Minimum direct gap and ionisation energy computed for a set of sheets that contain copper

For 8 sheets that contain copper, the minimum direct gap and ionisation energy were calculated with HSE06 using VASP, and the results are given below. The geometries had been relaxed with a different method, PBEsol, prior to these calculations.

```
crystal  minimum direct gap (eV)  ionisation energy (eV)
CuSbBr4                      1.9                     5.9
CuTe2I                       2.1                     5.8
CuTe2Cl                      2.1                     5.9
CuTe2Br                      2.1                     5.9
CuBiCl4                      2.3                     6.2
CuBr                         3.3                     6.4
CuCl                         3.3                     6.7
CuI                          3.4                     5.5
```

Comparing ionisation energy with minimum direct gap for these crystals gave no clear tendency in either direction. Of all entries, the ionisation energy of CuCl was highest (6.7 eV), and that of CuI was lowest (5.5 eV).